This section records the density of states near the Fermi level, mean nearest-neighbour distance and surface energy calculated for 11 films with (10-10) faces. All values came from PBE calculations carried out in GPAW 26.7.0.

```
crystal,crystal structure,film,DOS within 0.2 eV of the Fermi level (states/eV per atom),mean nearest-neighbour distance (Å),surface energy (J/m²)
K(10-10),P6_3/mmc,4.1 Å,0.822,4.58,0.11
GaSe(10-10),NiAs type,13.1 Å,0.355,2.71,0.31
Al2In(10-10),CdI2 type,10.6 Å,0.430,2.85,0.36
NbMnAs2(10-10),P-3m1,12.4 Å,0.719,2.52,1.04
WSiC2(10-10),P6_3mc,8.1 Å,0.363,1.90,1.56
AlCo2Si2(10-10),P-3m1,10.2 Å,0.515,2.29,2.19
RbC8(10-10),P6/mmm,8.6 Å,0.469,1.61,2.49
NbCo3(10-10),P6_3/mmc,9.0 Å,1.508,2.44,2.78
Ta2V3Si(10-10),P6_3/mmc,4.3 Å,1.538,2.49,2.91
TaVC2(10-10),R-3m,5.3 Å,0.498,1.98,3.23
Ta2VC3(10-10),P-3m1,5.4 Å,0.410,2.01,3.25
```

- The table showed a tendency for the mean nearest-neighbour distance to be smaller in crystals where the surface energy was higher.
- Compared with WSiC2(10-10), Ta2V3Si(10-10) had a higher surface energy, 2.91 J/m² against 1.56 J/m², and yet a larger mean nearest-neighbour distance, 2.49 Å against 1.90 Å, contrary to the tendency.
- Ta2VC3(10-10) and RbC8(10-10) formed another exception. Even though Ta2VC3(10-10) showed a higher surface energy than RbC8(10-10) (3.25 J/m² and 2.49 J/m²), the mean nearest-neighbour distance calculated for Ta2VC3(10-10), 2.01 Å, was larger than the 1.61 Å calculated for RbC8(10-10).
- No crystal in the table exceeded K(10-10) in mean nearest-neighbour distance (4.58 Å), and none fell below RbC8(10-10) (1.61 Å).